### Crystals of space group P-62m: computed densities

The table below covers 17 crystals of space group P-62m. Its columns give the densities. None of these values was measured. They come from PBE calculations in the unnamed code. Unlike the other columns, the mean atomic mass depends only on the formula.

```
crystal   mean atomic mass (u)  density (g/cm³)
Y3Si5                    50.89              4.3
ScSi2O3                  24.85              3.1
Mg2Si3N3                 21.86              2.9
Ta2Ru                   154.32             11.4
Br                       79.90              3.0
SnTe3                   125.38              6.1
Be7Te                    23.84              3.2
FePt2                   148.67             16.8
Sc2As                    54.94              4.5
Ge5Sn                    80.31              5.2
SiGe2                    57.78              5.3
NiCu5                    62.74              8.9
Sr3Ti2O3                 50.82              3.4
Be3Se2O                  33.50              2.1
Ta2NbN3                  82.80             11.9
SiCl5                    34.22              1.7
B2Te3                    80.88              6.1
```

In most cases a higher density goes with a higher mean atomic mass. Y3Si5 and Br break the pattern. Y3Si5 has the higher density, at 4.3 g/cm³ against 3.0 g/cm³. Its mean atomic mass, 50.89 u, is lower than the 79.90 u of Br. Heavier atoms do not always mean a denser crystal. In Br, the volume per atom is 44.0 Å³, compared with 19.7 Å³ in Y3Si5. That larger volume is why Br ends up less dense than Y3Si5, despite its heavier atoms. Among the crystals that contain oxygen, 3 in all, the mean density is 2.9 g/cm³. Among the others it is 6.5 g/cm³.